The data set covers 8 crystals of space group P6_3/mmc. For each of them the band gap and elastic constant C13 were calculated in GPAW 26.7.0 with PBEsol, and the results are listed in the table.

| crystal | band gap (eV) | C13 (GPa) |
|---|---|---|
| Li2MgPb | 0.0 | 0.6 |
| Li3P | 0.6 | 4.2 |
| Na3Sb | 0.4 | 4.6 |
| MgCl2 | 3.5 | 13.4 |
| Ti3GaC2 | 0.0 | 82.2 |
| MoN2 | 1.0 | 205.2 |
| WN2 | 1.3 | 221.9 |
| OsB2 | 0.0 | 239.5 |

In this table, the elastic constant C13 and the band gap show no clear relation to each other.